The following table summarizes the effective hole mass and minimum direct gap of 6 crystals that contain sulfur, as calculated with VASP 6.6.1 at the EV93 level. The atomic positions and cell parameters had been optimized with HSE06 before these calculations were performed. The mean atomic mass was obtained from the formula and not from the calculations.

\begin{tabular}{lrrrr}
\hline
crystal & structure & hole mass (mₑ) & mean atomic mass (u) & minimum direct gap (eV) \\
\hline
ZnIn4As4S & R3m & 0.11 & 86 & 0.359 \\
ZnGa4As4S & R3m & 0.18 & 68 & 1.073 \\
Sc2TeS2 & Immm & 0.30 & 56 & 1.465 \\
ZnAl4As4S & R3m & 0.35 & 51 & 1.978 \\
Zn2HgS3 & P1 & 0.62 & 71 & 1.434 \\
Sc4ZnAs4S & R3m & 2.40 & 58 & 1.616 \\
\hline
\end{tabular}

The minimum direct gap ranges from 0.359 eV for ZnIn4As4S to 1.978 eV for ZnAl4As4S. In most cases, the mean atomic mass is lower where the minimum direct gap is larger. An exception is found for Zn2HgS3 and ZnGa4As4S. The minimum direct gap of Zn2HgS3 is larger (1.434 eV against 1.073 eV), yet its mean atomic mass is higher (71 u against 68 u). The series ZnAl4As4S 1.978 eV, ZnGa4As4S 1.073 eV, ZnIn4As4S 0.359 eV differs by a single element taken from successive rows of one group, and the minimum direct gap falls at every step.